Calculated elastic constant C11, volume per atom and Young's modulus for crystals of space group P3m1

For 15 crystals of space group P3m1, I calculated elastic constant C11, volume per atom and Young's modulus with PBE+D3(BJ) in the unnamed code, and the table collects them.

```
crystal      C11 (GPa)  volume per atom (Å³)  Young's modulus (GPa)
In2TeS            58.3                 30.56                     36
MgCdPI            68.5                 30.51                     19
Zr2Te3Se          81.2                 28.12                     37
Ti2Te3Se          70.7                 24.85                     35
Ga4Se3S           96.2                 23.79                     48
Sn2SeS3          119.3                 23.30                     55
Zn3CdBr2Cl6       62.3                 23.19                     26
PtSnSe2S2        139.9                 21.76                     63
NbWTe2S2         151.9                 21.21                     54
Ta2Mo2TeSe7      163.1                 21.08                     79
PtSnS4           156.8                 20.55                     66
ScInCS           115.1                 20.45                     57
ZrNb2SnS8        146.6                 20.22                     74
Ge3SeS5          136.5                 19.86                     58
Ta3NbSeS7        195.4                 18.71                     92
```

In general, a higher elastic constant C11 comes with a higher Young's modulus in this table. NbWTe2S2 goes against this: its elastic constant C11 is higher than that of Ge3SeS5 (151.9 GPa against 136.5 GPa), yet its Young's modulus is lower, 54 GPa against 58 GPa.